For 6 crystals that contain silicon, the table gives degree of spin polarisation near the Fermi level, maximum atomic spin moment and density of states near the Fermi level as calculated with r2SCAN+rVV10 in VASP. The crystal structures were relaxed beforehand with another method, PBE. Mean atomic masses are taken from the formula and are not results of the calculations.

| crystal | degree of spin polarisation (%) | mean atomic mass (u) | max. spin moment of an atom (μB) | DOS within 0.2 eV of the Fermi level (states/eV per atom) |
|---|---|---|---|---|
| Mn2Al2GaSi (P4mm) | 14.37 | 44 | 2.272 | 0.33 |
| Co7SiGe (P3m1) | 55.73 | 57 | 1.871 | 0.77 |
| VRuSi (P-62m) | 34.79 | 60 | 1.095 | 0.81 |
| Fe2Co4SiPb (R-3m) | 27.96 | 73 | 3.036 | 0.47 |
| Ru4SiGe (P-6m2) | 48.21 | 84 | 1.134 | 0.89 |
| Hf2CoPt3Si4 (C222) | 12.08 | 111 | 1.144 | 0.43 |

Looking at the density of states near the Fermi level alone, the range runs from 0.33 states/eV per atom for Mn2Al2GaSi to 0.89 states/eV per atom for Ru4SiGe. A tendency is clear: where the degree of spin polarisation near the Fermi level is higher, the density of states near the Fermi level is mostly higher too. Mn2Al2GaSi runs against this: its degree of spin polarisation near the Fermi level is higher than that of Hf2CoPt3Si4 (14.37 % against 12.08 %), yet its density of states near the Fermi level, 0.33 states/eV per atom, is lower than the 0.43 states/eV per atom of Hf2CoPt3Si4.